# Computed minimum optical phonon frequency, bulk modulus and elastic constant C33 for crystals of space group P4/mmm

We calculate minimum optical phonon frequency, bulk modulus and elastic constant C33 for 14 crystals of space group P4/mmm with PBEsol, running the unnamed code, and list the results below.

| crystal | min. optical phonon at Γ (cm⁻¹) | bulk modulus (GPa) | C33 (GPa) |
|---|---|---|---|
| ZrNbMo2N4 | −235.5 | 323 | 685.0 |
| RuMo | 160.2 | 306 | 437.2 |
| Co2AgW | 63.6 | 252 | 283.6 |
| Nb4WMo5 | 52.2 | 245 | 430.2 |
| Al5CoRu4 | 87.2 | 213 | 336.0 |
| Ti3Rh2Mo | 89.1 | 201 | 340.3 |
| Al5Co4Pt | 63.0 | 196 | 273.7 |
| Ta3Al5 | 89.3 | 149 | 217.4 |
| TiNbAl5W | 121.0 | 138 | 206.8 |
| Sc2AlGa | 34.0 | 81 | 97.7 |
| SrAl2Ag | 84.7 | 55 | 108.2 |
| Sr6GeSN2 | −76.7 | 48 | 106.7 |
| Ca2AsH | 50.6 | 46 | 105.1 |
| La6MgAl | 26.7 | 38 | 58.8 |

The table shows the bulk modulus mostly following the elastic constant C33: higher elastic constant C33, higher bulk modulus. Compare Ti3Rh2Mo with Co2AgW: the elastic constant C33 of Ti3Rh2Mo is higher (340.3 GPa against 283.6 GPa), and still its bulk modulus is lower, at 201 GPa against 252 GPa. For the elastic constant C33, ZrNbMo2N4 leads the table with 685.0 GPa, and La6MgAl comes last with 58.8 GPa. We write imaginary phonon frequencies as negative values in the table. A structure with one of them is not stable in this form.